## Calculated distance to the site's neighbours and change in volume per atom for point defects in crystals that contain zinc

For 11 point defects in crystals that contain zinc, the distance to the site's neighbours and change in volume per atom given here were computed with Stillinger-Weber, using LAMMPS 22 Jul 2025.

| crystal | crystal structure | defect | mean distance to neighbours (Å) | change in volume (%) |
|---|---|---|---|---|
| Zn3CdTeS3 | P3m1 | Se-doped, cell of 32 atoms | 2.46 | -1.63 |
| ZnCd3Te4 | P-43m | Se-doped, cell of 32 atoms | 2.62 | -1.29 |
| Zn4CdSe5 | R3m | S-doped, cell of 30 atoms | 2.45 | -0.74 |
| ZnHgS2 | Cm | Cd-doped, cell of 36 atoms | 2.52 | -0.07 |
| Zn4HgTe5 | I-4 | Cd-doped, cell of 40 atoms | 2.78 | 0.03 |
| ZnCd5S6 | P3m1 | Se-doped, cell of 36 atoms | 2.53 | 0.74 |
| Zn5Te4Se | R3m | Hg-doped, cell of 40 atoms | 2.73 | 0.91 |
| Zn2TeSe | P-4m2 | Cd-doped, cell of 32 atoms | 2.67 | 1.11 |
| Zn5HgTeS5 | P3m1 | Cd-doped, cell of 36 atoms | 2.51 | 1.32 |
| Zn2Cd2HgS5 | R3m | Te-doped, cell of 30 atoms | 2.66 | 2.75 |
| ZnS | P6_3mc | 16.7% Hg | 2.49 | 4.43 |

At 2.78 Å, the distance to the site's neighbours of Cd-doped Zn4HgTe5 is the largest listed, whereas that of S-doped Zn4CdSe5, at 2.45 Å, is the smallest. No consistent pattern links the change in volume per atom to the distance to the site's neighbours among these crystals. A mean distance to the site's neighbours of 2.53 Å is found for the 6 crystals that contain sulfur, compared with 2.65 Å for all other entries.